**Elastic constant C44 and formation energy in crystals that contain oxygen**

Using the unnamed code and the HSE06 method, we computed the elastic constant C44 and formation energy for 6 crystals that contain oxygen, and the table gathers them in one place. One column is different in kind: the mean atomic mass is simply worked out from the formula of each crystal.

```
crystal	structure	C44 (GPa)	formation energy (eV/atom)	mean atomic mass (u)
Zn2SiSnO6	R3	104	-1.850	37.4
Sc3CuO	Pm-3m	85	-1.317	42.9
ZnSnO3	R3c	79	-1.585	46.4
Rb2KTaNb2O9	P3m1	21	-2.576	48.1
Cd2SeO	P-4m2	18	-0.820	79.9
AlGaAg2O4	R-3m	16	-1.645	47.1
```

On the whole, the elastic constant C44 and the mean atomic mass move in opposite directions: where the elastic constant C44 is higher, the mean atomic mass is usually lower. Compare Rb2KTaNb2O9 and AlGaAg2O4: the elastic constant C44 is higher for Rb2KTaNb2O9 (21 GPa, against 16 GPa), while the mean atomic mass is higher (48.1 u, against 47.1 u). The elastic constant C44 ranges from 16 GPa for AlGaAg2O4 up to 104 GPa for Zn2SiSnO6. Calculations of this kind do not show whether all of these crystals can actually be made, and some of them exist only on paper.